# Computed mean nearest-neighbour distance and electron affinity for a set of sheets that contain titanium

Calculated values of mean nearest-neighbour distance and electron affinity are given for 9 sheets that contain titanium. All calculations were carried out in the unnamed plane-wave code at the r2SCAN level.

```
crystal     mean nearest-neighbour distance (Å)  electron affinity (eV)
Ti2W2MoS10                                2.401                   6.117
ZrTi2Se6                                  2.583                   5.377
HfTiSe2S2                                 2.504                   5.512
Ti3SnS8                                   2.452                   6.368
TiSnS4                                    2.476                   6.350
ZrTiSe4                                   2.597                   5.426
Hf3TiS8                                   2.497                   5.629
Zr3TiS8                                   2.500                   5.603
Zr2TiSe6                                  2.608                   5.291
```

- The electron affinity ranges from 5.291 eV for Zr2TiSe6 to 6.368 eV for Ti3SnS8.
- The mean nearest-neighbour distance and the electron affinity largely run in opposite directions: the larger the electron affinity, the smaller the mean nearest-neighbour distance in most cases.
- One deviation is found for Ti3SnS8 and Ti2W2MoS10. The electron affinity is 6.368 eV for Ti3SnS8 and 6.117 eV for Ti2W2MoS10, while the mean nearest-neighbour distance is 2.452 Å and 2.401 Å, so the mean nearest-neighbour distance of Ti3SnS8 is larger despite its larger electron affinity.